Let's look at 15 crystals that contain cobalt. We use VASP with optB86b-vdW to calculate their maximum atomic spin moment and mean nearest-neighbour distance, and the table sums them up.

| crystal | structure | max. spin moment of an atom (μB) | mean nearest-neighbour distance (Å) |
|---|---|---|---|
| KCoF3 | P4/mmm | 2.640 | 2.187 |
| RbCoF3 | P4/mmm | 2.646 | 2.217 |
| TlCoF3 | P4/mmm | 2.650 | 2.224 |
| Co2SiGe | P2_1/m | 0.296 | 2.295 |
| Fe3CoNi5Pd3 | Pmm2 | 2.975 | 2.523 |
| ZnCo | WC type | 1.308 | 2.545 |
| Mn2CoPt | P4/mmm | 1.555 | 2.546 |
| Co3Pt | Cu3Au type | 1.707 | 2.566 |
| FeCo2Pt | P2/m | 2.677 | 2.574 |
| MgCo | WC type | 1.297 | 2.652 |
| Ta2CoRu | P4/mmm | 0.846 | 2.666 |
| Nb2CoRu | P4/mmm | 1.208 | 2.683 |
| InCoAgPd | P3m1 | 1.373 | 2.688 |
| Cr2TlCo | Heusler | 2.788 | 2.693 |
| CdCo | WC type | 1.525 | 2.754 |

Sorting by mean nearest-neighbour distance doesn't sort the crystals by maximum atomic spin moment in any clear way. The 3 crystals that contain fluorine have a mean maximum atomic spin moment of 2.645 μB, and the others have one of 1.630 μB. If we scan the maximum atomic spin moment column, Fe3CoNi5Pd3 comes out on top and Co2SiGe ends up at the bottom.